We calculated the minimum direct gap and mean nearest-neighbour distance of 11 crystals of space group R3m that contain oxygen with PBEsol, using VASP 6.6.1, and collect the results in the table below. The column for the mean atomic mass contains values derived from the chemical formulae, not from the calculations.

```
crystal,mean atomic mass (u),minimum direct gap (eV),mean nearest-neighbour distance (Å)
AlAgPt3O8,65.24,1.08,1.9984
GaInCdO4,51.56,0.64,2.0398
Zn2Ga2CdO6,43.51,0.25,1.9826
MgCdO2,42.18,0.70,2.0250
Mg2Zn2CdO5,37.18,0.59,1.9837
SrTiO3,36.70,2.31,2.0690
Zn3AlGaO6,35.35,1.28,1.9406
Ca2TiSnO6,34.27,3.15,2.0382
CaMgSO,28.11,2.09,2.4108
CaTiO2F2,26.32,2.85,2.0665
KCNO,20.28,4.68,1.5986
```

In general, the minimum direct gap decreases as the mean atomic mass increases, so that a higher mean atomic mass mostly goes with a smaller minimum direct gap. Comparing AlAgPt3O8 and Mg2Zn2CdO5 shows a deviation from this behaviour, since AlAgPt3O8 combines a higher mean atomic mass (65.24 u against 37.18 u) with a minimum direct gap that is larger (1.08 eV against 0.59 eV). Values of the minimum direct gap span the interval between 0.25 eV, found for Zn2Ga2CdO6, and 4.68 eV, found for KCNO.